Below you will find 8 crystals of the CsCl type, each with its maximum zone-centre phonon frequency without LO shift and Fermi velocity. These numbers were calculated, not measured: the method is LDA, and the program is VASP.

```
crystal  max. phonon at Γ, no LO shift (cm⁻¹)  mean Fermi velocity (×10⁵ m/s)
NbV                                     247.0                            4.11
SrHg                                     95.7                            6.62
ScAl                                    295.8                            4.33
TaNb                                    198.7                            5.51
AuMo                                    114.6                            3.54
InRh                                    183.9                            4.08
LuMg                                    233.2                            3.48
TmZn                                    145.7                            0.70
```

Of all the crystals in the table, ScAl has the highest maximum zone-centre phonon frequency without LO shift, 295.8 cm⁻¹, and SrHg has the lowest, 95.7 cm⁻¹. In this table, the maximum zone-centre phonon frequency without LO shift and the Fermi velocity are not related in any clear way.